### Crystals with the Heusler structure, calculated lattice parameter a, density, minimum optical phonon frequency and density of states near the Fermi level

Calculated values of lattice parameter a, density, minimum optical phonon frequency and density of states near the Fermi level for 18 crystals with the Heusler structure follow. Method: PBEsol. Program: VASP.

<table>
<tr><th>crystal</th><th>a (Å)</th><th>density (g/cm³)</th><th>min. optical phonon at Γ (cm⁻¹)</th><th>DOS within 0.2 eV of the Fermi level (states/eV per atom)</th></tr>
<tr><td>TaGaPt2</td><td>6.3213</td><td>16.852</td><td>32</td><td>0.63</td></tr>
<tr><td>HfGaAu2</td><td>6.5402</td><td>15.247</td><td>89</td><td>0.35</td></tr>
<tr><td>VAlOs2</td><td>5.9796</td><td>14.241</td><td>196</td><td>0.27</td></tr>
<tr><td>InRu2W</td><td>6.2561</td><td>13.585</td><td>94</td><td>1.19</td></tr>
<tr><td>V2RuRe</td><td>5.9775</td><td>12.102</td><td>161</td><td>0.93</td></tr>
<tr><td>LuPd2Sb</td><td>6.6476</td><td>11.521</td><td>84</td><td>0.28</td></tr>
<tr><td>Ni2PdSn</td><td>6.0093</td><td>10.484</td><td>158</td><td>0.59</td></tr>
<tr><td>ScZn2Au</td><td>6.3205</td><td>9.804</td><td>115</td><td>0.31</td></tr>
<tr><td>MnNi2Sb</td><td>5.9690</td><td>9.185</td><td>132</td><td>0.54</td></tr>
<tr><td>LiCdPd2</td><td>6.2335</td><td>9.110</td><td>130</td><td>0.19</td></tr>
<tr><td>MnInNi2</td><td>5.9597</td><td>9.010</td><td>157</td><td>0.66</td></tr>
<tr><td>MnAlPd2</td><td>6.0922</td><td>8.659</td><td>129</td><td>0.47</td></tr>
<tr><td>MgZn2Hg</td><td>6.5475</td><td>8.416</td><td>95</td><td>0.32</td></tr>
<tr><td>ScInNi2</td><td>6.1864</td><td>7.775</td><td>127</td><td>0.60</td></tr>
<tr><td>MnNi2P</td><td>5.6045</td><td>7.671</td><td>151</td><td>0.60</td></tr>
<tr><td>ZrAlNi2</td><td>6.0571</td><td>7.042</td><td>100</td><td>0.80</td></tr>
<tr><td>TiAl2Ru</td><td>6.1163</td><td>5.890</td><td>146</td><td>0.98</td></tr>
<tr><td>Li2LaIn</td><td>7.0287</td><td>5.119</td><td>94</td><td>0.27</td></tr>
</table>

A larger lattice parameter a tends to go with a lower minimum optical phonon frequency. Against this, VAlOs2 has a larger lattice parameter a than MnNi2P (5.9796 Å against 5.6045 Å) but a higher minimum optical phonon frequency (196 cm⁻¹ against 151 cm⁻¹). The lattice parameter a ranges from 5.6045 Å for MnNi2P to 7.0287 Å for Li2LaIn. The lattice parameter a of TaGaPt2 (6.3213 Å) nearly matches that of ScZn2Au (6.3205 Å), while the minimum optical phonon frequency differs clearly, 32 cm⁻¹ against 115 cm⁻¹. Mean lattice parameter a: 5.9063 Å for the 4 crystals that contain manganese, 6.3015 Å for the rest.